### Calculated electron affinity, minimum direct gap, surface energy and ionisation energy of films with (11-20) faces

The table below lists the electron affinity, minimum direct gap, surface energy and ionisation energy of 7 films with (11-20) faces, as they were calculated with PBE in VASP.

```
crystal         crystal structure    film  electron affinity (eV)  minimum direct gap (eV)  surface energy (J/m²)  ionisation energy (eV)
BaSrF4(11-20)                R-3m   8.6 Å                    0.95                     5.47                  0.418                   6.421
Li2ICl(11-20)                R-3m  10.0 Å                    2.18                     3.60                  0.141                   5.772
Cs2IF(11-20)                 R-3m   9.6 Å                    1.72                     3.44                  0.026                   5.153
ZnCdSe2(11-20)               P3m1   8.4 Å                    4.14                     1.71                  0.201                   5.841
SiPbC2(11-20)                 R3m   3.4 Å                    4.21                     0.67                  0.951                   4.848
Si3Ge4C(11-20)               P3m1   3.8 Å                    4.34                     0.56                  0.614                   4.853
Cs2O(11-20)                  R-3m  10.6 Å                    1.57                     0.56                  0.155                   2.109
```

The ionisation energy and the minimum direct gap went largely together: a higher ionisation energy usually came with a larger minimum direct gap. One exception was ZnCdSe2(11-20): its ionisation energy was higher than that of Li2ICl(11-20) (5.841 eV against 5.772 eV), yet its minimum direct gap, 1.71 eV, was smaller than the 3.60 eV of Li2ICl(11-20).